Calculations with PBEsol in Quantum ESPRESSO 7.5 give the maximum zone-centre phonon frequency without LO shift, lattice parameter b and lattice parameter c of 6 crystals of space group Pbcn. The table collects the results. Unlike the other columns, the mean atomic mass requires no calculation. The formula determines it.

| crystal | max. phonon at Γ, no LO shift (cm⁻¹) | mean atomic mass (u) | b (Å) | c (Å) |
|---|---|---|---|---|
| GeO2 | 785 | 35 | 5.349 | 4.79 |
| TiO2 | 804 | 27 | 5.498 | 4.88 |
| HfO2 | 790 | 70 | 5.703 | 5.19 |
| SnO2 | 715 | 50 | 5.759 | 5.26 |
| PbO2 | 599 | 80 | 5.928 | 5.47 |
| CaCl2 | 252 | 37 | 7.559 | 6.86 |

Crystals with a higher maximum zone-centre phonon frequency without LO shift tend to have a smaller lattice parameter c. The rule is not strict. Compare TiO2 and GeO2. The maximum zone-centre phonon frequency without LO shift of TiO2 is higher, at 804 cm⁻¹ against 785 cm⁻¹. Yet its lattice parameter c is larger: 4.88 Å against 4.79 Å. A single element changes in the series GeO2 785 cm⁻¹, SnO2 715 cm⁻¹, PbO2 599 cm⁻¹, each time to the one below it. The maximum zone-centre phonon frequency without LO shift goes down each time. Among these crystals, the maximum zone-centre phonon frequency without LO shift of TiO2 is highest, namely 804 cm⁻¹. That of CaCl2 is lowest, namely 252 cm⁻¹.